The table below lists the calculated surface energy, work function and density of states near the Fermi level of 8 films with (100) faces. All values were obtained with PBEsol in VASP.

```
crystal        crystal structure    film  surface energy (J/m²)  work function (eV)  DOS within 0.2 eV of the Fermi level (states/eV per atom)
TaWMo(100)                  I4mm   6.4 Å                   3.87                 4.3                                                        0.8
Hf2Mo2CN(100)               Cmmm  13.9 Å                   2.34                 3.7                                                        0.7
Fe3Co2Ni(100)               Cmmm   3.8 Å                   2.54                 4.9                                                        0.9
Zr5CN4(100)                 C2/m  18.7 Å                   2.84                 3.7                                                        0.3
TaVN2(100)                  Imm2   5.7 Å                   3.39                 4.3                                                        0.8
HfSi(100)                   Pnma   6.8 Å                   2.67                 2.9                                                        0.5
Al5Ni2(100)                 C2/m   8.9 Å                   1.21                 4.1                                                        0.4
BaZn2Sn2(100)             P4/nmm   4.7 Å                   0.71                 3.5                                                        0.4
```

Of all the entries, Fe3Co2Ni(100) shows the highest density of states near the Fermi level and Zr5CN4(100) the lowest: 0.9 states/eV per atom against 0.3 states/eV per atom. As a rule, though not without exceptions, the density of states near the Fermi level rises with the work function. The tendency does not hold everywhere. For Zr5CN4(100), the work function is 3.7 eV, above the 2.9 eV of HfSi(100), but the density of states near the Fermi level of Zr5CN4(100), 0.3 states/eV per atom, is lower than that of HfSi(100), 0.5 states/eV per atom.